### Computed minimum direct gap, mean nearest-neighbour distance and density of crystals that contain zinc

For 19 crystals that contain zinc, the minimum direct gap, mean nearest-neighbour distance and density were obtained from r2SCAN calculations carried out in VASP, and the results are compiled below. Mean atomic masses were obtained from the formulae rather than from the calculations.

```
crystal,structure,minimum direct gap (eV),mean atomic mass (u),mean nearest-neighbour distance (Å),density (g/cm³)
Zn3As2,P4_2/nmc,0.224,69.2,2.441,5.665
ZnCd2Hg2Te5,R3m,0.355,132.9,2.785,6.492
ZnPbTe2,I4/mcm,0.355,131.9,2.882,7.652
ZnCu2SnSeS3,P1,0.398,60.8,2.335,4.902
Zn2Hg2Se3S,Pm,0.409,100.1,2.456,6.601
ZnHg2S3,I-4m2,0.464,93.8,2.460,6.558
MgZnCdHg3Te6,P1,0.569,130.8,2.749,6.402
ZnAg2SnS4,Pmn2_1,0.820,66.0,2.393,4.782
ZnSe,P6_3/mmc,0.849,72.2,2.397,5.183
Zn4Te3Se,P-4m2,1.613,90.4,2.583,5.560
ZnCd5S6,Cm,1.637,68.3,2.457,4.657
Zn4AlInO7,P6_3/mmc,1.768,39.6,1.955,5.699
Zn4Se3S,P3m1,1.966,66.3,2.406,5.017
MgZnTe2,P-4m2,2.103,86.2,2.698,4.601
MgZn3Se2S2,R3m,2.171,55.3,2.387,4.196
ZnH2,rutile,2.397,22.5,1.823,4.402
MgZnO2,P-4m2,2.509,30.4,1.967,4.276
MgZn2O3,P-3m1,2.581,33.8,2.117,5.853
Zn2BeSeS2,I-4m2,2.967,47.1,2.266,4.177
```

The highest density is found for ZnPbTe2 (7.652 g/cm³), the lowest for Zn2BeSeS2 (4.177 g/cm³). Crystals with a higher density tend to show a smaller minimum direct gap. An exception is provided by MgZn2O3 and ZnAg2SnS4: MgZn2O3 has the higher density (5.853 g/cm³ against 4.782 g/cm³), yet its minimum direct gap is larger (2.581 eV against 0.820 eV). Another deviation is observed for ZnHg2S3 relative to Zn3As2. The density of ZnHg2S3 is higher, at 6.558 g/cm³ compared with 5.665 g/cm³, whereas its minimum direct gap is larger, at 0.464 eV compared with 0.224 eV. A mean density of 6.513 g/cm³ is found for the 4 crystals that contain mercury, and of 5.108 g/cm³ for the others. Although the densities of Zn3As2 and Zn4Te3Se are almost equal, at 5.665 g/cm³ and 5.560 g/cm³, their minimum direct gaps differ markedly, at 0.224 eV and 1.613 eV.